Lattice parameter a and formation energy of crystals of space group P4/mbm that contain tin

Here are calculated values for 8 crystals of space group P4/mbm that contain tin, covering lattice parameter a and formation energy, obtained with PBE using VASP. The mean atomic mass column comes straight from the chemical formula rather than from the calculations.

\begin{tabular}{lrrr}
\hline
crystal & a (Å) & mean atomic mass (u) & formation energy (eV/atom) \\
\hline
TmNi9Sn2 & 8.17 & 77.88 & -0.239 \\
Dy2Ni2Sn & 7.36 & 112.22 & -0.602 \\
Ho2Ni2Sn & 7.33 & 113.19 & -0.608 \\
Er2Ni2Sn & 7.31 & 114.12 & -0.614 \\
Hf2Ni2Sn & 7.08 & 118.62 & -0.567 \\
Sr2ZrSnO6 & 5.80 & 48.12 & -2.770 \\
Sr2HfSnO6 & 5.78 & 56.84 & -2.815 \\
Sr2TiSnO6 & 5.65 & 43.78 & -2.684 \\
\hline
\end{tabular}

The lattice parameter a spans from 5.65 Å for Sr2TiSnO6 up to 8.17 Å for TmNi9Sn2. Crystals with a higher formation energy tend to have a larger lattice parameter a as well, though the trend is not strict. This does not hold for Hf2Ni2Sn and Ho2Ni2Sn: the formation energy of Hf2Ni2Sn is higher (−0.567 eV/atom compared with −0.608 eV/atom), but its lattice parameter a is smaller, 7.08 Å against 7.33 Å. The mean lattice parameter a is 5.74 Å over the 3 crystals that contain oxygen and 7.45 Å over the others.